Crystals that contain silicon compared by band gap, mean nearest-neighbour distance and effective hole mass

The table below lists the band gap, mean nearest-neighbour distance and effective hole mass of 14 crystals that contain silicon. All values were calculated with r2SCAN in VASP 6.6.1.

| crystal | structure | band gap (eV) | mean nearest-neighbour distance (Å) | hole mass (mₑ) |
|---|---|---|---|---|
| Si14GeSn | Cm | 0.5 | 2.3644 | 0.224 |
| CdCu2SiTe4 | Ama2 | 0.5 | 2.5971 | 0.198 |
| Ga2CdSiAs4 | I-42m | 0.8 | 2.4219 | 0.126 |
| ZnAg2SiTe4 | I-4 | 1.1 | 2.6169 | 0.237 |
| ZnSiAs2 | I-42d | 1.4 | 2.3869 | 0.181 |
| Hf5SiN8 | F-43m | 1.5 | 1.9999 | 0.729 |
| HfTiSi2O8 | Immm | 1.8 | 1.8327 | 1.744 |
| Ti3SiO8 | C2/m | 1.9 | 1.8512 | 2.075 |
| TiSiO4 | Pmn2_1 | 2.0 | 1.8216 | 1.683 |
| Si5SnC6 | P31m | 2.8 | 1.9044 | 0.637 |
| YNbSi2O8 | I-4m2 | 3.1 | 1.7169 | 2.491 |
| Li2La2Si3O10 | I4/mmm | 3.2 | 1.8340 | 1.266 |
| HfSi3O8 | Immm | 4.3 | 1.8035 | 1.554 |
| LiGaSiO4 | C2/m | 4.4 | 1.7312 | 1.686 |

The band gap and the mean nearest-neighbour distance tend to move in opposite directions here: a larger band gap usually comes with a smaller mean nearest-neighbour distance. Si5SnC6 and HfTiSi2O8 go against this trend. Si5SnC6 has the larger band gap of the two (2.8 eV against 1.8 eV), yet its mean nearest-neighbour distance (1.9044 Å) is larger than that of HfTiSi2O8 (1.8327 Å).